We calculated the transverse speed of sound and Poisson's ratio for 9 crystals of space group Pmm2 that contain sulfur using Stillinger-Weber in LAMMPS, and the results are gathered in the table. The mean atomic mass column is derived from the formula and is not a computed property.

| crystal | transverse speed of sound (km/s) | Poisson's ratio | mean atomic mass (u) |
|---|---|---|---|
| Hg4Te3S | 1.37 | 0.356 | 152 |
| Cd4Hg4Te6SeS | 1.62 | 0.322 | 133 |
| Zn3HgTe3S | 1.85 | 0.338 | 101 |
| Cd4Te2SeS | 2.11 | 0.277 | 102 |
| Zn4Te3S | 2.28 | 0.331 | 85 |
| Cd3HgSe2S2 | 2.30 | 0.268 | 95 |
| ZnCd2TeSeS | 2.34 | 0.283 | 88 |
| Cd4TeSeS2 | 2.40 | 0.257 | 90 |
| Zn2Cd2TeSe2S | 2.41 | 0.287 | 84 |

The highest Poisson's ratio in the table belongs to Hg4Te3S, at 0.356. At the other end, Cd4TeSeS2 has the lowest Poisson's ratio, at 0.257. As a rough rule in this set, the higher the Poisson's ratio, the lower the transverse speed of sound, with some pairs breaking the pattern. A case that breaks the pattern is Zn2Cd2TeSe2S. Its Poisson's ratio of 0.287 is higher than the 0.268 of Cd3HgSe2S2, and yet its transverse speed of sound, at 2.41 km/s, is higher than the 2.30 km/s of Cd3HgSe2S2. For the 6 entries that contain selenium, the Poisson's ratio averages 0.282. For all other entries the average is 0.342.